Work function, surface energy and mean nearest-neighbour distance for a set of films with (100) faces that contain molybdenum

For 9 films with (100) faces that contain molybdenum, the work function, surface energy and mean nearest-neighbour distance were calculated with r2SCAN using the unnamed plane-wave code. The results are given in the table.

| crystal | crystal structure | film | work function (eV) | surface energy (J/m²) | mean nearest-neighbour distance (Å) |
|---|---|---|---|---|---|
| WMo(100) | C2/m | 13.3 Å | 4.679 | 3.3 | 2.6813 |
| WMo8(100) | I4/mmm | 9.4 Å | 3.760 | 3.5 | 2.6347 |
| TaMo(100) | Cmmm | 6.5 Å | 3.839 | 3.6 | 2.6277 |
| TiMo8(100) | I4/mmm | 9.4 Å | 4.106 | 3.6 | 2.6095 |
| TiMo6(100) | C2/m | 8.9 Å | 4.029 | 3.2 | 2.5625 |
| Ti2MoGe2(100) | P4/mbm | 13.2 Å | 4.302 | 2.3 | 2.5597 |
| Ta2Mo2CN(100) | I-4m2 | 8.7 Å | 3.998 | 2.2 | 2.1020 |
| TaMoO4(100) | Cmmm | 3.5 Å | 6.199 | 1.2 | 1.9529 |
| Ti3MoSi2C6(100) | C2 | 14.5 Å | 3.845 | 1.5 | 1.9103 |

In general, the surface energy is higher where the mean nearest-neighbour distance is larger. Compared with TiMo8(100), WMo(100) has a larger mean nearest-neighbour distance (2.6813 Å against 2.6095 Å) and nevertheless a lower surface energy (3.3 J/m² against 3.6 J/m²). The mean nearest-neighbour distance ranges from 1.9103 Å for Ti3MoSi2C6(100) to 2.6813 Å for WMo(100).